Table 1 lists the band gaps of 8 crystals that contain bismuth, calculated at the r2SCAN+D4 level with VASP 6.6.1. Each structure had been relaxed with r2SCAN+D3(BJ) before the present calculations. Unlike the other columns, the mean atomic mass is obtained from the formula rather than from the calculations.

```
crystal,structure,band gap (eV),mean atomic mass (u)
Bi4Te3S3,R3m,0.6,131.49
Bi5SbS9,Cm,0.9,97.01
Bi2Se,P-3m1,0.0,165.64
BiBrO,Pnma,3.1,101.63
Bi4Te3S3,C2/m,0.1,131.49
Bi5SbTe4S5,Cm,0.5,122.49
BiSBr,Pnma,2.3,106.98
BiSbTe2Se,C2/m,0.4,132.98
```

A larger band gap mostly goes together with a lower mean atomic mass. One departure from this trend involves Bi4Te3S3 (R3m) and Bi5SbTe4S5: although the band gap of Bi4Te3S3 (R3m) is larger (0.6 eV versus 0.5 eV), its mean atomic mass, 131.49 u, is higher than that of Bi5SbTe4S5, 122.49 u.